Calculated values (r2SCAN, VASP 6.6.1) of the minimum direct gaps for 10 crystals of four elements follow. The geometries come from a prior relaxation with PBE. No calculation lies behind the mean atomic mass. The formula fixes it.

```
crystal,minimum direct gap (eV),mean atomic mass (u)
CsLiBrCl (R3m),4.804,64
Si2SnCO8 (C2),3.525,26
TiCdSi2O7 (C2),3.281,30
La2ScTaO7 (Cmmm),3.208,56
Zn2SiSnO6 (R3),2.445,37
Cs2Pb2I3Cl3 (Pmm2),2.262,117
CsBiP2Se6 (P2_1),2.246,88
HfGe2SnO6 (P4/mmm),1.886,54
ZnAl2P2I2 (C2),1.847,62
ScGaInN3 (I4mm),1.016,45
```

Of all entries, CsLiBrCl has the largest minimum direct gap, at 4.804 eV, and ScGaInN3 the smallest, at 1.016 eV. Minimum direct gap does not follow mean atomic mass in any clear way across these crystals.